Calculated Poisson's ratio and elastic constant C12, crystals of space group I-4m2

Calculations with SevenNet-l3i5 in SevenNet 0.13.0 gave the Poisson's ratio and elastic constant C12 of 12 crystals of space group I-4m2, which are listed in the table.

```
crystal,Poisson's ratio,C12 (GPa)
AlGa2P3,0.28,33.1
ZnCd2Te3,0.33,19.8
MgCd2Se2S,0.34,27.9
MgZn2Se3,0.34,26.6
NbAlO4,0.35,115.9
VGaSi2O8,0.35,139.8
Hf2NbAlN4,0.36,170.8
ZnCd2S3,0.36,34.8
CoCuPt2,0.40,233.6
LaTi2TaO8,0.41,70.0
AlCuRu2,0.42,203.5
AlCuPt2,0.43,201.1
```

A higher Poisson's ratio tended to go with a higher elastic constant C12 in this table. An example that did not follow was LaTi2TaO8 against Hf2NbAlN4. The Poisson's ratio was 0.41 for LaTi2TaO8 and 0.36 for Hf2NbAlN4, yet the elastic constant C12 of LaTi2TaO8 (70.0 GPa) was lower than that of Hf2NbAlN4 (170.8 GPa). Of the crystals in the table, 3 contain copper. Their mean Poisson's ratio was 0.42, against 0.35 for the others.